The table below lists 16 crystals of space group P-3m1 with their c-axis Drude plasma energy, Young's modulus and product of resistivity and mean free path. All of these values come from PBEsol calculations run in VASP 6.6.1.

```
crystal   c-axis Drude plasma energy (eV)  Young's modulus (GPa)  resistivity × mean free path (×10⁻¹⁶ Ω m²)
In3Pd2                              4.778                 120.35                                        14.6
Hf2PC                               3.490                 215.28                                        13.9
BaSr2Hg3                            4.350                  42.35                                        17.1
CuIr                                6.175                 284.54                                         6.7
Hf3C2N                              4.511                 486.93                                        15.4
InCu2Ag                             7.793                  73.04                                         8.4
TaMo2C2N                            4.298                 387.80                                         7.8
In3Ir2                              4.209                 146.25                                        10.5
Ti3Al2Mo                            1.500                 180.66                                        40.2
Al3Ni2                              4.584                 227.56                                        13.2
In2CuAg                             7.653                  35.62                                         8.1
CuPdSn2                             6.261                  91.60                                        10.3
Zr2AlRu3                            4.866                 243.29                                        16.3
HfTi2CN2                            4.982                 458.16                                         9.3
HfNbC2                              4.184                 393.15                                        12.9
HfTa2C3                             6.049                 542.75                                        10.6
```

Of all the crystals here, HfTa2C3 has the highest Young's modulus, at 542.75 GPa, and In2CuAg has the lowest, at 35.62 GPa. Knowing the c-axis Drude plasma energy of a crystal here doesn't let you guess its Young's modulus. There is no clear pattern between them. In3Ir2 and HfNbC2 have nearly the same c-axis Drude plasma energy, 4.209 eV and 4.184 eV, but their Young's modulus differs clearly: 146.25 GPa against 393.15 GPa. A quick split helps here: the 6 crystals that contain carbon come to 414.01 GPa in mean Young's modulus, the others to 144.53 GPa.